## Crystals of space group P-31m that contain oxygen and their calculated minimum direct gap and lattice parameter a

The table below lists the minimum direct gap and lattice parameter a of 7 crystals of space group P-31m that contain oxygen, calculated with PBE in CP2K. For clarity, the mean atomic mass is derived from the formula and is not a calculated result.

```
crystal,mean atomic mass (u),minimum direct gap (eV),a (Å)
PbAs2O6,50.34,2.377,4.9772
SrAs2O6,37.05,3.160,4.9854
PbSb2O6,60.75,1.945,5.4692
CdAs2O6,39.81,1.821,4.9562
CrIn2O6,41.96,0.620,5.2908
CaSb2O6,42.18,2.301,5.4031
CaAs2O6,31.77,3.195,4.9494
```

There is a general tendency for the mean atomic mass to be higher in crystals whose lattice parameter a is larger, with some departures. Compare CrIn2O6 with PbAs2O6. The lattice parameter a is 5.2908 Å for CrIn2O6 and 4.9772 Å for PbAs2O6, so it is larger for CrIn2O6, yet the mean atomic mass of CrIn2O6, 41.96 u, is lower than the 50.34 u of PbAs2O6.